# Table of band gaps for crystals of two elements

We calculated the band gaps of 12 crystals of two elements with revTPSS, using VASP, and the results are given below. The structures had been relaxed beforehand with rev-vdW-DF2. The mean atomic mass was derived from the formula rather than computed.

```
crystal	band gap (eV)	mean atomic mass (u)
GeSe (rock salt)	0.00	76
FeS (P4/nmm)	0.00	44
GeSe (NiAs type)	0.00	76
FeTe (P4/nmm)	0.00	92
GeSe (zinc blende)	0.00	76
SnSe (Pnma)	0.61	99
GeSe (Pnma)	0.69	76
WTe2 (P6_3/mmc)	0.78	146
MoSe2 (P6_3/mmc)	0.83	85
GeSe (wurtzite)	0.88	76
WS2 (P6_3/mmc)	1.01	83
BN (P-6m2)	4.46	12
```

Across the table, the band gap gave no clear indication of the mean atomic mass.